Below we give the formation energy and band gap for 14 crystals that contain oxygen, as calculated with PBEsol in Quantum ESPRESSO 7.5.

| crystal | structure | formation energy (eV/atom) | band gap (eV) |
|---|---|---|---|
| LaYAl2O6 | R-3 | -3.4060 | 4.592 |
| Mg2HfTiO6 | P4mm | -2.8750 | 2.689 |
| LaScAl4Bi2O12 | P-42m | -2.7029 | 2.535 |
| HfAl2PbO6 | I-42m | -2.6598 | 2.491 |
| Ca3MgCdO5 | Imm2 | -2.5646 | 2.328 |
| SrSn2PbO6 | P4/mmm | -1.8591 | 1.375 |
| NaAuRe2O8 | I-4 | -1.4167 | 1.201 |
| Ga2InCu3O6 | C2/m | -1.3009 | 0.683 |
| Li2TiWO6 | P4/mmm | -2.4036 | 0.254 |
| NaFeO2 | C2/m | -1.4400 | 0.000 |
| LiHg3O2 | R-3m | -0.3677 | 0.000 |
| Ca2HgPdO4 | P4/mmm | -1.4593 | 0.000 |
| W2SeS6O3 | Cmmm | -0.3593 | 0.000 |
| ZrHfCd2O6 | Fm-3m | -2.2232 | 0.000 |

A higher formation energy mostly goes with a smaller band gap in this set. The trend does not hold for NaAuRe2O8 and ZrHfCd2O6. Although the formation energy of NaAuRe2O8 is higher (-1.4167 eV/atom against -2.2232 eV/atom), its band gap is larger (1.201 eV against 0.000 eV). For the 3 entries that contain aluminium, the average formation energy comes to -2.9229 eV/atom, while the remaining entries average -1.6609 eV/atom. Whether all of these crystals can be prepared remains open from such calculations, since some exist only on paper.